### A table of single layers that contain sulfur and their ionisation energy and minimum direct gap

VASP was used to compute the ionisation energy and minimum direct gap of 8 single layers that contain sulfur with PBE+rVV10L. The table collects the results. These calculations start from structures that were already relaxed with PBE.

| crystal | ionisation energy (eV) | minimum direct gap (eV) |
|---|---|---|
| ZrTi3S8 | 5.959 | 0.244 |
| P2Te2S | 4.571 | 0.790 |
| SnSeS | 6.208 | 1.095 |
| Bi2Te2S | 5.510 | 1.178 |
| ZrHf3S8 | 6.433 | 1.232 |
| Zn3GeTeSe2S | 4.993 | 1.312 |
| Y2Te2S | 5.701 | 1.350 |
| PtSeS | 5.912 | 1.645 |

The minimum direct gap ranges from 0.244 eV for ZrTi3S8 up to 1.645 eV for PtSeS. The minimum direct gap and the ionisation energy show no clear link in this table. On average, the minimum direct gap is 1.351 eV for the 3 crystals that contain selenium, and 0.959 eV for the others.